Computed minimum direct gap and ionisation energy for a set of films with (001) faces that contain silicon

The following table contains calculated minimum direct gap and ionisation energy for 7 films with (001) faces that contain silicon. All calculations used LDA and were run in CP2K.

| crystal | crystal structure | film | minimum direct gap (eV) | ionisation energy (eV) |
|---|---|---|---|---|
| SiGeO4(001) | P2_1/c | 7.0 Å | 3.01 | 7.4 |
| SiGe(001) | Pmma | 22.0 Å, H-capped | 0.64 | 4.3 |
| Zr3Si3Se4O8(001) | – | 8 Å, Se at the surface | 0.71 | 4.9 |
| Zr3Si3S4O8(001) | – | 8 Å, S at the surface | 1.60 | 6.1 |
| MgSiO3(001) | Pnma | 9.5 Å | 3.63 | 7.1 |
| ZrSiO4(001) | – | 8 Å, O at the surface | 4.07 | 7.7 |
| Si(001) | diamond | 8.2 Å, H-capped | 1.42 | 5.2 |

As a rule, though not in every case, the ionisation energy is higher for crystals whose minimum direct gap is larger. MgSiO3(001) and SiGeO4(001) depart from this trend: MgSiO3(001) has the larger minimum direct gap (3.63 eV against 3.01 eV), yet its ionisation energy is lower (7.1 eV against 7.4 eV). The minimum direct gap ranges from 0.64 eV for SiGe(001) to 4.07 eV for ZrSiO4(001).